**Calculated effective electron mass and band gap of crystals of four elements**

The table lists the effective electron mass and band gap of 7 crystals of four elements, which we calculate with MS0 in VASP 6.6.1. The crystal structures stem from an earlier relaxation with HSE06. The column for the mean atomic mass follows from each formula and needs no calculation.

```json
[
  {"crystal": "Li8SiSnO8 (Amm2)", "electron mass (mₑ)": 0.69, "mean atomic mass (u)": 18, "band gap (eV)": 3.99},
  {"crystal": "ScHfTaO6 (P4_2nm)", "electron mass (mₑ)": 1.57, "mean atomic mass (u)": 56, "band gap (eV)": 3.86},
  {"crystal": "ZnInAsTe (R3m)", "electron mass (mₑ)": 0.04, "mean atomic mass (u)": 96, "band gap (eV)": 0.40},
  {"crystal": "Li8SnPbO8 (Amm2)", "electron mass (mₑ)": 0.59, "mean atomic mass (u)": 28, "band gap (eV)": 2.51},
  {"crystal": "Li8ZrSnO8 (Amm2)", "electron mass (mₑ)": 0.72, "mean atomic mass (u)": 22, "band gap (eV)": 3.83},
  {"crystal": "BeAg2SnS4 (I-4)", "electron mass (mₑ)": 0.21, "mean atomic mass (u)": 59, "band gap (eV)": 1.42},
  {"crystal": "AlCdAgTe3 (Cm)", "electron mass (mₑ)": 0.11, "mean atomic mass (u)": 105, "band gap (eV)": 0.77}
]
```

The band gap and the effective electron mass tend to move together: where the band gap is larger, the effective electron mass is usually larger too. A comparison of Li8SiSnO8 and ScHfTaO6 runs against this tendency. Li8SiSnO8 has the larger band gap of the two (3.99 eV against 3.86 eV), while its effective electron mass (0.69 mₑ) is smaller than that of ScHfTaO6 (1.57 mₑ). The mean band gap is 3.55 eV among the 4 crystals that contain oxygen and 0.86 eV among the others.